The following table gives 11 crystals of space group P-6m2 that contain oxygen together with their volume per atom and Young's modulus, as obtained from SevenNet-l3i5 calculations run in SevenNet. The mean atomic mass in the table is not a calculated result. It follows directly from the chemical formula.

```
crystal,volume per atom (Å³),Young's modulus (GPa),mean atomic mass (u)
Sc2AlGaO6,10.97,222.7,28.3
Y2ScAlO6,13.00,183.2,34.6
Sc2GaInO6,12.38,162.1,37.0
Al2TlCuO4,11.81,152.5,48.2
Al2AgAuO4,11.47,151.6,52.9
La2LuScO6,15.75,148.4,59.4
Al2CuHgO4,11.62,129.5,47.8
HfZnIn2O6,13.19,89.3,57.0
Sc2ZnPbO6,13.00,66.5,45.8
HfIn2CdO6,14.27,49.2,61.7
Cs6IClO2,41.29,9.3,99.2
```

Of all the crystals in the table, Sc2AlGaO6 has the highest Young's modulus, at 222.7 GPa, and Cs6IClO2 the lowest Young's modulus, at 9.3 GPa. The mean atomic mass runs against the Young's modulus here. In most pairs of crystals, the one with the higher Young's modulus has the lower mean atomic mass. Look at Al2AgAuO4 and Sc2ZnPbO6 to see that the rule is not strict: Al2AgAuO4 has a higher Young's modulus (151.6 GPa against 66.5 GPa), but a higher mean atomic mass (52.9 u against 45.8 u). It helps to split the table in two. Of the crystals, 5 contain aluminium, and their mean Young's modulus is 167.9 GPa, whereas the other crystals have a mean of 87.5 GPa.